Calculated distance to the site's neighbours, density of states near the Fermi level and substitution energy of point defects in crystals that contain platinum

Calculations with PBEsol, carried out in Quantum ESPRESSO, yielded the distance to the site's neighbours, density of states near the Fermi level and substitution energy of the 10 point defects in crystals that contain platinum shown in the table.

```
crystal  crystal structure                      defect  mean distance to neighbours (Å)  DOS within 0.4 eV of the Fermi level (states/eV per atom)  substitution energy (eV)
AuPt3                 Cmmm  Ag-doped, cell of 32 atoms                            2.787                                                      1.132                      −0.2
CuPt                  R-3m  Pd-doped, cell of 32 atoms                            2.661                                                      0.505                       0.1
GaInPt        half-Heusler  Pd-doped, cell of 24 atoms                            2.661                                                      0.426                       0.2
Nb3Pt                Pm-3n  Au-doped, cell of 32 atoms                            2.890                                                      1.055                       1.2
LaPt5               P6/mmm  Ba-doped, cell of 36 atoms                            3.378                                                      0.644                       1.7
HgPtSn        half-Heusler  Ga-doped, cell of 24 atoms                            2.820                                                      0.388                       0.6
InPt3           Cu3Au type  Ag-doped, cell of 32 atoms                            2.813                                                      0.724                       1.9
AlPtMo6               Pm-3  Ge-doped, cell of 32 atoms                            2.749                                                      0.629                       0.1
Ti3Pt                Pm-3n  Hf-doped, cell of 32 atoms                            2.935                                                      1.124                       0.3
Al3Pt2               P-3m1  Ga-doped, cell of 30 atoms                            2.806                                                      0.190                       0.6
```

Although the distance to the site's neighbours is almost equal for Ag-doped InPt3 (2.813 Å) and Ga-doped Al3Pt2 (2.806 Å), the substitution energy differs markedly, being 1.9 eV and 0.6 eV respectively. A general tendency is observed for the distance to the site's neighbours and the substitution energy to rise together. An exception is formed by Hf-doped Ti3Pt and Ag-doped InPt3: Hf-doped Ti3Pt has the larger distance to the site's neighbours (2.935 Å against 2.813 Å), yet its substitution energy is lower (0.3 eV against 1.9 eV).

The energies listed are for neutral defects, the atoms being exchanged with the pure elements.